## Crystals that contain sulfur, with density of states near the Fermi level, mean nearest-neighbour distance and band gap

We calculated the density of states near the Fermi level, mean nearest-neighbour distance and band gap of 12 crystals that contain sulfur with PBE, using GPAW 26.7.0. The table collects the results.

| crystal | structure | DOS within 0.2 eV of the Fermi level (states/eV per atom) | mean nearest-neighbour distance (Å) | band gap (eV) |
|---|---|---|---|---|
| Cd3TeS2 | P-3m1 | 0.184 | 2.81 | 0.0 |
| Ca2CdSnS4 | P4/mmm | 0.086 | 2.84 | 0.0 |
| NaS | zinc blende | 3.017 | 2.75 | 0.0 |
| VS | Pnma | 0.946 | 2.33 | 0.0 |
| Zn3Te2S | P-3m1 | 0.344 | 2.73 | 0.0 |
| MgSnTeS | P4/mmm | 0.094 | 2.92 | 0.0 |
| CuS | zinc blende | 0.863 | 2.27 | 0.0 |
| Nb2BiSbS4 | P-3m1 | 0.244 | 2.57 | 0.0 |
| Nb2Mo2Se5S | Pm | 0.435 | 2.53 | 0.0 |
| Cd3Te2S | I4/mmm | 0.236 | 2.80 | 0.0 |
| Nb2BiAsS4 | P-3m1 | 0.290 | 2.54 | 0.0 |
| CdCuS2 | P-4m2 | 0.802 | 2.36 | 0.0 |

The mean nearest-neighbour distance ranges from 2.27 Å for CuS up to 2.92 Å for MgSnTeS. Crystals with a higher density of states near the Fermi level mostly have a smaller mean nearest-neighbour distance. Nb2Mo2Se5S and NaS are one counterexample. The density of states near the Fermi level of NaS (3.017 states/eV per atom) is higher than that of Nb2Mo2Se5S (0.435 states/eV per atom), but the mean nearest-neighbour distance of NaS (2.75 Å) is larger than that of Nb2Mo2Se5S (2.53 Å).